Crystals of space group Pmm2 that contain sulfur: lattice parameter a and density

This table covers 10 crystals of space group Pmm2 that contain sulfur. It shows lattice parameter a and density. These were computed with vdW-DF-cx, using SIESTA 5.4.2. The mean atomic mass is not a calculated result. It follows from the formula.

| crystal | mean atomic mass (u) | a (Å) | density (g/cm³) |
|---|---|---|---|
| TiVW2S8 | 60.25 | 3.19 | 5.663 |
| NbVW2S8 | 64.00 | 3.20 | 5.977 |
| VW2MoS8 | 64.25 | 3.16 | 6.138 |
| WMo3Se2S6 | 68.50 | 3.20 | 6.182 |
| Mo3SnSe4S4 | 70.89 | 3.26 | 5.667 |
| HfVW2S8 | 71.13 | 3.23 | 6.458 |
| Zn4TeSe2S | 72.39 | 4.05 | 5.195 |
| NbWSeS3 | 75.32 | 3.28 | 6.548 |
| W3SnSe4S4 | 92.86 | 3.27 | 7.394 |
| CdHgSeS | 106.01 | 4.26 | 6.581 |

The largest lattice parameter a in the table belongs to CdHgSeS. The smallest belongs to VW2MoS8. There is a tendency here. A higher mean atomic mass mostly means a larger lattice parameter a. W3SnSe4S4 and Zn4TeSe2S are one exception. The mean atomic mass of W3SnSe4S4 is higher (92.86 u against 72.39 u). But its lattice parameter a is smaller (3.27 Å against 4.05 Å). 7 crystals here contain tungsten. Their mean lattice parameter a is 3.22 Å. For the others, it is 3.86 Å.